For 12 crystals of space group P-62m, the density and mean nearest-neighbour distance were calculated with PBE+D3(BJ), using GPAW. The results are collected in the following table. The column with the mean atomic mass did not come from the calculations but from the formulas.

| crystal | density (g/cm³) | mean atomic mass (u) | mean nearest-neighbour distance (Å) |
|---|---|---|---|
| BaLiBi | 6.01 | 117.75 | 3.283 |
| ZrHfBr3Cl3 | 4.52 | 76.97 | 2.580 |
| BaCl2 | 3.98 | 69.41 | 3.142 |
| AlB5Sb6 | 4.94 | 67.63 | 2.184 |
| Zr2Br3Cl3 | 3.85 | 66.06 | 2.597 |
| AlB5As6 | 3.97 | 44.21 | 1.994 |
| Al3B3Sb2PN3 | 3.91 | 35.82 | 1.891 |
| Ba2H3NO6 | 4.00 | 32.31 | 1.375 |
| InB5P6 | 2.90 | 29.56 | 1.914 |
| Al3B3SbP2N3 | 3.23 | 28.26 | 1.855 |
| ScB5P6 | 2.54 | 23.74 | 1.928 |
| AlB5P6 | 2.26 | 22.24 | 1.895 |

Crystals with a larger mean nearest-neighbour distance tended to have a higher mean atomic mass as well. This did not hold for ScB5P6 and Al3B3Sb2PN3. The mean nearest-neighbour distance of ScB5P6 was larger (1.928 Å against 1.891 Å), while its mean atomic mass was lower (23.74 u against 35.82 u).